## Table of band gap and electron affinity for films with (110) faces

For each of 8 films with (110) faces, the table records the band gap and electron affinity as calculated with HSE06@PBE in GPAW. All structures used here had first been relaxed with PBE.

| crystal | crystal structure | film | band gap (eV) | electron affinity (eV) |
|---|---|---|---|---|
| BP(110) | zinc blende | 9.6 Å | 1.3 | 4.701 |
| SiGe(110) | zinc blende | 21.8 Å, H-capped | 1.4 | 3.405 |
| NbNO(110) | I4_1md | 7.0 Å | 3.3 | 3.811 |
| Hg3Te2Se(110) | – | 14 Å, Se at the surface | 0.5 | 5.013 |
| CdTe(110) | zinc blende | 9.4 Å | 2.0 | 3.731 |
| MgGeP2(110) | I-42d | 4.1 Å | 2.1 | 4.031 |
| LaOF(110) | half-Heusler | 4.1 Å | 5.5 | 0.934 |
| NaLiCl2(110) | – | 8 Å, Li at the surface | 5.8 | 2.101 |

In this table the largest band gap belongs to NaLiCl2(110) (5.8 eV) and the smallest to Hg3Te2Se(110) (0.5 eV). On the whole, the band gap is smaller where the electron affinity is larger. The tendency does not hold for NbNO(110) and SiGe(110). With an electron affinity of 3.811 eV, NbNO(110) exceeds SiGe(110) (3.405 eV), while its band gap of 3.3 eV is larger than the 1.4 eV of SiGe(110).